For 11 crystals that contain scandium, we calculated the mean nearest-neighbour distance and band gap with r2SCAN, using VASP. The results are collected in the following table. The mean atomic mass in the table is not a calculated result. It follows directly from the formula.

| crystal | mean nearest-neighbour distance (Å) | band gap (eV) | mean atomic mass (u) |
|---|---|---|---|
| Sc3GaH12 (R-3m) | 1.85 | 1.63 | 14 |
| ScAlCu2O4 (C2/m) | 1.88 | 2.29 | 33 |
| LaScTaNbO8 (P2) | 1.97 | 4.02 | 49 |
| Sc2GaN3 (P-6m2) | 2.09 | 1.18 | 34 |
| YScTi2O6 (P3m1) | 2.10 | 0.00 | 33 |
| Sc3AlN4 (Cmmm) | 2.18 | 0.66 | 27 |
| Sc5InN6 (Cmmm) | 2.24 | 0.76 | 35 |
| Sc2InNi2 (P4/mbm) | 2.62 | 0.00 | 64 |
| ScNi (CsCl type) | 2.73 | 0.00 | 52 |
| Sc2AsTe (R-3m) | 2.78 | 0.00 | 73 |
| Sc5ZrGaTe2 (Amm2) | 2.88 | 0.00 | 71 |

The 3 crystals that contain oxygen have a mean band gap of 2.10 eV, while the others average 0.53 eV. On the whole, a larger mean nearest-neighbour distance tends to come with a smaller band gap.

An exception: LaScTaNbO8 has a mean nearest-neighbour distance of 1.97 Å and Sc3GaH12 one of 1.85 Å, so the mean nearest-neighbour distance of LaScTaNbO8 is larger. Even so, the band gap of LaScTaNbO8 (4.02 eV) is larger than that of Sc3GaH12 (1.63 eV). Compare Sc5InN6 with YScTi2O6 as well: with 2.24 Å against 2.10 Å, Sc5InN6 has the larger mean nearest-neighbour distance, but with 0.76 eV against 0.00 eV, its band gap is larger.